Calculated volume per atom and minimum direct gap for crystals of space group R-3c

This section looks at 10 crystals of space group R-3c. For each of them, the volume per atom and minimum direct gap were calculated with rev-vdW-DF2, using VASP 6.6.1.

```
crystal	volume per atom (Å³)	minimum direct gap (eV)
B2O3	9.975	5.0
AlB2N3	10.318	2.9
InB2N3	11.084	2.2
IrTe6Cl3	29.208	1.2
B2S3	17.581	1.2
ScB2N3	10.002	1.2
IrTe6Br3	31.059	1.1
B2Se3	21.071	0.9
IrTe6I3	34.386	0.7
B2Te3	26.884	0.4
```

Crystals with a larger minimum direct gap mostly have a smaller volume per atom, although this is a tendency and not a strict rule. InB2N3 departs from this tendency: its minimum direct gap is larger than that of ScB2N3 (2.2 eV against 1.2 eV), yet its volume per atom is larger (11.084 Å³ against 10.002 Å³). The minimum direct gap ranges from 0.4 eV for B2Te3 up to 5.0 eV for B2O3.